# Mean nearest-neighbour distance and density of states near the Fermi level for a set of films with (10-10) faces

For 9 films with (10-10) faces we calculated the mean nearest-neighbour distance and density of states near the Fermi level with PBEsol, running VASP, and the results are summarised below.

```
crystal         crystal structure                     film  mean nearest-neighbour distance (Å)  DOS within 0.2 eV of the Fermi level (states/eV per atom)
Nb2CN(10-10)                 R-3m                    5.4 Å                               2.0219                                                       0.46
Ta2NbC3(10-10)              P-3m1                    8.2 Å                               2.0789                                                       0.37
ZrTaN2(10-10)               P-3m1                    7.8 Å                               2.1491                                                       0.51
ZrN(10-10)              NiAs type                    8.2 Å                               2.2242                                                       0.38
ZnNiSn2(10-10)              P-3m1                    3.6 Å                               2.5145                                                       0.68
ZnCoTe2(10-10)              P-3m1                   14.5 Å                               2.5839                                                       0.60
NbMo2(10-10)                P-3m1                   11.6 Å                               2.6138                                                       0.76
Hf3Ta(10-10)                    –  11 Å, Ta at the surface                               2.9030                                                       1.46
Hf(10-10)                     hcp                   10.9 Å                               3.0521                                                       1.26
```

Crystals with a larger mean nearest-neighbour distance tend to have a higher density of states near the Fermi level as well. One exception is Ta2NbC3(10-10), whose mean nearest-neighbour distance of 2.0789 Å is larger than the 2.0219 Å of Nb2CN(10-10), whilst its density of states near the Fermi level, 0.37 states/eV per atom, is lower than 0.46 states/eV per atom.